Density of states near the Fermi level and distance to the site's neighbours across point defects in crystals that contain tellurium

This section reports the density of states near the Fermi level and distance to the site's neighbours of 11 point defects in crystals that contain tellurium. The values were computed at the rVV10 level using the unnamed plane-wave code.

```json
[
  {"crystal": "Zr3Te2", "crystal structure": "I4/mmm", "defect": "I-doped, cell of 25 atoms", "DOS within 0.4 eV of the Fermi level (states/eV per atom)": 0.75, "mean distance to neighbours (Å)": 3.0581},
  {"crystal": "HgSnTeSe", "crystal structure": "Pm", "defect": "25% As, −1.6% biaxial strain in the (100) plane", "DOS within 0.4 eV of the Fermi level (states/eV per atom)": 0.39, "mean distance to neighbours (Å)": 2.9870},
  {"crystal": "Ga2GeSb2Te7", "crystal structure": "P3m1", "defect": "Ti-doped, cell of 48 atoms", "DOS within 0.4 eV of the Fermi level (states/eV per atom)": 0.42, "mean distance to neighbours (Å)": 2.8399},
  {"crystal": "PtMoTe4", "crystal structure": "P-6m2", "defect": "Nb-doped, cell of 24 atoms", "DOS within 0.4 eV of the Fermi level (states/eV per atom)": 0.46, "mean distance to neighbours (Å)": 2.8329},
  {"crystal": "SiTe2", "crystal structure": "CdI2 type", "defect": "4.17% Al", "DOS within 0.4 eV of the Fermi level (states/eV per atom)": 0.57, "mean distance to neighbours (Å)": 2.8097},
  {"crystal": "Hf5Te3Se7", "crystal structure": "P3m1", "defect": "Nb-doped, cell of 45 atoms", "DOS within 0.4 eV of the Fermi level (states/eV per atom)": 0.29, "mean distance to neighbours (Å)": 2.7704},
  {"crystal": "In2Te3", "crystal structure": "R-3m", "defect": "Re-doped, cell of 35 atoms", "DOS within 0.4 eV of the Fermi level (states/eV per atom)": 0.46, "mean distance to neighbours (Å)": 2.7401},
  {"crystal": "Zr2HfTe2Se2S2", "crystal structure": "C2", "defect": "Ta-doped, cell of 27 atoms", "DOS within 0.4 eV of the Fermi level (states/eV per atom)": 0.28, "mean distance to neighbours (Å)": 2.6691},
  {"crystal": "Hf3Te4S2", "crystal structure": "P3m1", "defect": "As-doped, cell of 36 atoms", "DOS within 0.4 eV of the Fermi level (states/eV per atom)": 0.23, "mean distance to neighbours (Å)": 2.6488},
  {"crystal": "Pt5Te2Se8", "crystal structure": "P-3m1", "defect": "S-doped, cell of 45 atoms", "DOS within 0.4 eV of the Fermi level (states/eV per atom)": 0.34, "mean distance to neighbours (Å)": 2.5168},
  {"crystal": "InGe2SbTe5", "crystal structure": "P3m1", "defect": "B-doped, cell of 36 atoms", "DOS within 0.4 eV of the Fermi level (states/eV per atom)": 0.33, "mean distance to neighbours (Å)": 2.2259}
]
```

The density of states near the Fermi level ranges from 0.23 states/eV per atom for As-doped Hf3Te4S2 to 0.75 states/eV per atom for I-doped Zr3Te2. The distance to the site's neighbours and the density of states near the Fermi level tend to increase together. The tendency does not hold for HgSnTeSe with 25% As and SiTe2 with 4.17% Al. Of the two, HgSnTeSe with 25% As has the larger distance to the site's neighbours, at 2.9870 Å compared with 2.8097 Å. Its density of states near the Fermi level, however, is lower: 0.39 states/eV per atom compared with 0.57 states/eV per atom. A mean density of states near the Fermi level of 0.27 states/eV per atom is found for the 3 crystals that contain hafnium. The rest of the table gives a mean of 0.47 states/eV per atom.